The data cover 9 crystals of space group P-62m that contain silicon. For each one the table gives the mean nearest-neighbour distance, lattice parameter c, density of states near the Fermi level and density. We calculated them with PBEsol, using the unnamed code.

| crystal | mean nearest-neighbour distance (Å) | c (Å) | DOS within 0.2 eV of the Fermi level (states/eV per atom) | density (g/cm³) |
|---|---|---|---|---|
| Cu2Si | 2.4566 | 2.631 | 0.21 | 7.19 |
| Pt2Si | 2.4173 | 3.548 | 0.20 | 16.11 |
| Ti3Nb3SiGe2 | 2.5799 | 3.569 | 0.77 | 6.92 |
| ScCuSi | 2.5409 | 3.911 | 0.20 | 5.02 |
| ZrReSi | 2.5769 | 3.401 | 0.28 | 10.74 |
| HfOsSi | 2.5574 | 3.701 | 0.43 | 14.26 |
| HfTiSi | 2.6293 | 3.615 | 0.52 | 8.40 |
| TaMoSi | 2.5455 | 3.290 | 0.35 | 11.23 |
| Si | 2.5983 | 2.718 | 0.45 | 3.30 |

The largest mean nearest-neighbour distance belongs to HfTiSi (2.6293 Å). The smallest mean nearest-neighbour distance belongs to Pt2Si (2.4173 Å). Sorting by density of states near the Fermi level roughly sorts by mean nearest-neighbour distance too. Crystals with a higher density of states near the Fermi level mostly have a larger mean nearest-neighbour distance. One exception is Cu2Si. It has a higher density of states near the Fermi level than ScCuSi (0.21 states/eV per atom against 0.20 states/eV per atom), but its mean nearest-neighbour distance is smaller (2.4566 Å against 2.5409 Å).